We look at 8 crystals of two elements in this table. The minimum direct gaps were calculated with G0W0@PBEsol, using VASP. Before these calculations, the structures had been relaxed with rVV10. Unlike the other columns, the mean atomic mass depends only on the formula.

```
crystal	structure	mean atomic mass (u)	minimum direct gap (eV)
BN	P6_3/mmc	12.4	5.27
MoSe2	R3m	84.6	1.82
GeS	Pnma	52.3	1.73
MoSe2	P6_3/mmc	84.6	1.70
GeSe	wurtzite	75.8	1.65
MoTe2	R3m	117.0	1.30
GeS	Cmcm	52.3	1.29
GeSe	Pnma	75.8	1.24
```

In this table, the minimum direct gap and the mean atomic mass show no clear relation.